**Computed lattice parameter a and density of crystals of space group P3m1**

Below are lattice parameter a and density of 9 crystals of space group P3m1, calculated with PBE+U using SIESTA. The column of mean atomic mass is taken from the formulas alone.

```
crystal	mean atomic mass (u)	a (Å)	density (g/cm³)
Hf2TiPb3O9	78	5.814	9.217
BaSrVSnO6	49	5.806	5.251
Zr2TiPb3O9	66	5.841	7.710
TiSn3O8	44	6.303	2.515
TiSi3O8	22	5.444	1.853
BaSrMnSnO6	49	5.750	5.380
TiSi2SnO8	29	5.747	2.163
ZrHfTiPb3O9	72	5.827	8.459
TiSiSn2O8	37	5.986	2.380
```

Crystals with a higher density mostly have a higher mean atomic mass as well. The density of a crystal follows from two numbers: the mean atomic mass in u and the volume per atom in Å³. Their ratio, times 1.6605, is the density in g/cm³. The highest density in the table belongs to Hf2TiPb3O9, at 9.217 g/cm³, and the lowest to TiSi3O8, at 1.853 g/cm³. Calculations of this kind do not show whether all of these crystals can be made, and some exist only on paper.